Values of density of states near the Fermi level, distance to the site's neighbours and change in volume per atom across point defects in crystals that contain chromium

We ran LDA calculations in VASP 6.6.1 on 8 point defects in crystals that contain chromium and collected their density of states near the Fermi level, distance to the site's neighbours and change in volume per atom in the table below.

```
crystal    crystal structure                      defect  DOS within 0.4 eV of the Fermi level (states/eV per atom)  mean distance to neighbours (Å)  change in volume (%)
Cr3Fe3Ir2              P-6m2  Ni-doped, cell of 24 atoms                                                       1.05                            2.519                  0.08
CrAl2Fe               P4/mmm   W-doped, cell of 32 atoms                                                       0.90                            2.770                  0.90
TiCr2            cubic Laves  Hf-doped, cell of 24 atoms                                                       0.68                            2.845                  1.36
TiCrP                  P-62m                    11.1% As                                                       0.61                            2.337                  1.26
CrMoN2                  P3m1                      25% Mn                                                       0.57                            2.022                  0.14
NbCrW2N4                P3m1                     12.5% S                                                       0.52                            2.394                  4.88
Cr2Mo2CN3               P3m1                       25% W                                                       0.51                            2.134                  0.38
CrWMo2N4               P-3m1  In-doped, cell of 32 atoms                                                       0.46                            2.198                  2.92
```

The density of states near the Fermi level ranges from 0.46 states/eV per atom for In-doped CrWMo2N4 up to 1.05 states/eV per atom for Ni-doped Cr3Fe3Ir2. On the whole, the density of states near the Fermi level goes up as the distance to the site's neighbours goes up. Expect some exceptions. An exception to watch for is Hf-doped TiCr2. Its distance to the site's neighbours of 2.845 Å is above the 2.519 Å of Ni-doped Cr3Fe3Ir2, and still its density of states near the Fermi level (0.68 states/eV per atom) is lower than that of Ni-doped Cr3Fe3Ir2 (1.05 states/eV per atom).